Table of bulk modulus, density, mean nearest-neighbour distance and transverse speed of sound for crystals of space group Cmmm that contain sulfur

Below are 15 crystals of space group Cmmm that contain sulfur, each with its bulk modulus, density, mean nearest-neighbour distance and transverse speed of sound as calculated with MACE-MPA-0 in MACE 0.3.16.

```
crystal       bulk modulus (GPa)  density (g/cm³)  mean nearest-neighbour distance (Å)  transverse speed of sound (km/s)
Ca8Bi4SO                      39              4.8                                 2.76                               2.4
NaLiTa2S6                     71              4.7                                 2.52                               2.7
Pb6Te4SeS                     39              7.7                                 3.13                               1.6
Mg5ZnS6                       72              3.0                                 2.59                               4.0
Sn8Pb2Te8SeS                  38              6.5                                 3.11                               1.7
KLiTa2S6                      65              4.6                                 2.55                               2.8
Bi4TeSO4                      88              9.2                                 2.53                               1.5
TaSO                         165              8.2                                 2.19                               3.0
Mg6ZnCdS8                     71              3.3                                 2.59                               3.5
TiNbS4                        79              3.7                                 2.40                               3.2
SnPb5Se2S4                    48              7.1                                 2.99                               1.7
HfTiS4                        83              4.7                                 2.45                               2.5
AlWS4                         59              4.9                                 2.34                               2.5
LiTa2AgS6                     79              5.4                                 2.51                               1.9
SnPb3S4                       51              6.7                                 2.97                               1.9
```

The bulk modulus ranges from 38 GPa for Sn8Pb2Te8SeS up to 165 GPa for TaSO. Crystals with a higher bulk modulus mostly have a smaller mean nearest-neighbour distance. Compare Bi4TeSO4 and AlWS4. The bulk modulus of Bi4TeSO4 is higher, 88 GPa against 59 GPa, but its mean nearest-neighbour distance is larger: 2.53 Å against 2.34 Å. Of the crystals here, 4 contain lead. The bulk modulus averages 44 GPa among them and 79 GPa among the rest.